# Effective electron mass, minimum direct gap and volume per atom of crystals of three elements

For 8 crystals of three elements, the effective electron mass, minimum direct gap and volume per atom were calculated with PBEsol, using Quantum ESPRESSO 7.5. The results are given in the following table.

```
crystal           electron mass (mₑ)  minimum direct gap (eV)  volume per atom (Å³)
ZrSO (P4/nmm)                    0.4                    0.600                  13.4
NaTlO2 (R-3m)                    0.2                    0.739                  13.5
NaCu7O4 (C2/m)                   1.9                    0.920                  13.3
Ca4HfN4 (P-1)                    0.4                    1.329                  16.5
Ca4Te3Se (Pm-3m)                 0.3                    1.417                  29.8
SrMg2N2 (P-3m1)                  0.2                    1.843                  14.2
Mg4TeS3 (Cm)                     0.2                    1.855                  24.9
Cs6Cl4O (R-3c)                   0.4                    2.264                  37.2
```

The largest volume per atom in the table was found for Cs6Cl4O (37.2 Å³), the smallest for NaCu7O4 (13.3 Å³). The volume per atom and the minimum direct gap tended to rise together: where the volume per atom was larger, the minimum direct gap was usually larger as well. An exception to this tendency was ZrSO: its volume per atom was larger than that of NaCu7O4 (13.4 Å³ against 13.3 Å³), yet its minimum direct gap was smaller (0.600 eV against 0.920 eV).